## Calculated electron affinity, minimum direct gap, surface energy and ionisation energy for a set of films that contain aluminium

For 21 films that contain aluminium, electron affinity, minimum direct gap, surface energy and ionisation energy were calculated with PBE in VASP and are tabulated below.

| crystal | crystal structure | film | electron affinity (eV) | minimum direct gap (eV) | surface energy (J/m²) | ionisation energy (eV) |
|---|---|---|---|---|---|---|
| Al3In2Sb5(11-20) | R3m | 6.8 Å | 4.6 | 0.394 | 0.46 | 4.80 |
| AlGa2Sb2As(11-20) | P3m1 | 6.5 Å | 4.6 | 0.443 | 0.50 | 4.85 |
| Al3As2N(100) | I-4m2 | 9.4 Å | 4.2 | 0.456 | 0.55 | 4.68 |
| GaAlSb2(11-20) | R3m | 11.0 Å | 4.1 | 0.612 | 0.51 | 4.66 |
| AlGaCu2O4(010) | C2/m | 7.4 Å | 3.9 | 0.849 | 1.06 | 4.73 |
| Al2PN(11-20) | R3m | 5.2 Å | 4.4 | 0.854 | 0.75 | 5.21 |
| Al5AsP4(100) | I-4 | 8.8 Å | 4.6 | 0.904 | 1.42 | 5.24 |
| InAlN2(11-20) | R3m | 10.0 Å | 4.3 | 0.942 | 1.31 | 5.16 |
| Sc2AlN3(10-10) | P-3m1 | 13.4 Å | 3.0 | 0.964 | 2.90 | 3.91 |
| AlGa4As5(100) | I-4 | 9.1 Å | 3.6 | 1.067 | 0.86 | 4.51 |
| Sc3AlInN5(010) | Imm2 | 9.0 Å | 2.8 | 1.192 | 0.95 | 4.00 |
| Al4GaAs2P3(100) | Imm2 | 7.9 Å | 4.2 | 1.372 | 0.77 | 5.52 |
| Al5As2P3(100) | Imm2 | 7.9 Å | 4.2 | 1.380 | 0.80 | 5.59 |
| NbAlO4(010) | Cmmm | 9.9 Å | 5.6 | 1.449 | 0.37 | 7.05 |
| Al2AsP(010) | Cm | 11.9 Å | 4.4 | 1.511 | 0.79 | 5.50 |
| GaAlN2(11-20) | P3m1 | 4.8 Å | 3.9 | 1.518 | 2.00 | 5.44 |
| Al2Ga3As5(100) | Imm2 | 4.1 Å | 3.6 | 1.749 | 0.50 | 5.39 |
| Ga3AlN4(11-20) | P3m1 | 6.4 Å | 3.9 | 1.915 | 1.74 | 5.86 |
| Al2GaIn2P5(11-20) | R3m | 4.0 Å | 3.7 | 2.134 | 0.53 | 5.70 |
| AlBiO3(11-20) | R3c | 5.4 Å | 2.6 | 2.470 | 0.73 | 5.09 |
| RbAlF4(100) | P4/mbm | 10.4 Å | 1.4 | 5.960 | 0.35 | 7.39 |

The surface energy is highest for Sc2AlN3(10-10), at 2.90 J/m², and lowest for RbAlF4(100), at 0.35 J/m². Here the surface energy does not follow the ionisation energy in any evident way. Similar ionisation energy (5.50 eV for Al2AsP(010), 5.44 eV for GaAlN2(11-20)) does not imply similar surface energy here: 0.79 J/m² against 2.00 J/m².